The table below collects the band gaps for 11 crystals of three elements, computed with HLE17 in VASP 6.6.1. Just so it's clear where the structures come from, they had been relaxed with HSE06 beforehand, not with the method used for these values. One column doesn't come from the calculations at all. The mean atomic mass follows directly from each formula.

```
crystal	structure	mean atomic mass (u)	band gap (eV)
Pt2SeS	P4_2	125.30	0.223
SrZrN2	R-3m	51.71	0.781
Bi2SeO2	I4/mmm	105.79	0.858
GaAlAs2	P3m1	61.64	1.101
TaNO	P2_1/c	70.32	2.167
Mn2As2O7	C2/m	33.79	2.242
ZrSnO4	Pmmm	45.66	2.359
ZrSnO4	I4_1md	45.66	2.914
ZrSnO4	P-42_1m	45.66	3.310
BaZrO3	cubic perovskite	55.31	3.633
ZrGeO4	I4_1/a	37.98	4.345
```

- Most of the time, the crystal with the higher mean atomic mass is the one with the smaller band gap.
- Not every pair fits. With 55.31 u, BaZrO3 has a higher mean atomic mass than Mn2As2O7 (33.79 u), and still its band gap of 3.633 eV is larger than that of Mn2As2O7, 2.242 eV.
- Of all the crystals here, ZrGeO4 gives the largest band gap, 4.345 eV, and Pt2SeS the smallest band gap, 0.223 eV.